### Calculated density of states near the Fermi level, volume per atom and formation energy of crystals of space group P-3m1

We calculated the density of states near the Fermi level, volume per atom and formation energy of 14 crystals of space group P-3m1 with AM05, using SIESTA. The results are collected in the table.

```
crystal   DOS within 0.2 eV of the Fermi level (states/eV per atom)  volume per atom (Å³)  formation energy (eV/atom)
Fe2Pt                                                          1.14                 12.92                        0.03
NiRu2                                                          1.39                 12.52                        0.15
LiCu4S4                                                        0.28                 15.32                       -0.38
Mg2ZnTe3                                                       0.22                 25.00                       -0.56
Al3Ag                                                          0.33                 16.03                       -0.02
NaCu4S4                                                        0.28                 16.34                       -0.37
CaAl2Si2                                                       0.15                 20.59                       -0.29
Cu2Pt                                                          0.35                 12.73                       -0.08
CaAl2Ga2                                                       0.47                 21.96                       -0.15
Al3Pt2                                                         0.17                 15.95                       -0.97
Cu4AgS4                                                        0.25                 16.45                       -0.13
AgAu3                                                          0.27                 16.90                       -0.02
CrMoN2                                                         0.64                  8.87                       -0.76
CaAl2Ge2                                                       0.12                 21.27                       -0.38
```

- The density of states near the Fermi level ranges from 0.12 states/eV per atom for CaAl2Ge2 to 1.39 states/eV per atom for NiRu2.
- In most cases, the crystals with a larger volume per atom are those with a lower density of states near the Fermi level.
- The tendency does not hold for CaAl2Ga2 and Al3Pt2. With 21.96 Å³ against 15.95 Å³, CaAl2Ga2 has the larger volume per atom, but with 0.47 states/eV per atom against 0.17 states/eV per atom, its density of states near the Fermi level is higher.
- With a volume per atom of 12.52 Å³ for NiRu2 and 12.73 Å³ for Cu2Pt, the two are almost equal in volume per atom. Their density of states near the Fermi level, however, differs clearly: 1.39 states/eV per atom against 0.35 states/eV per atom.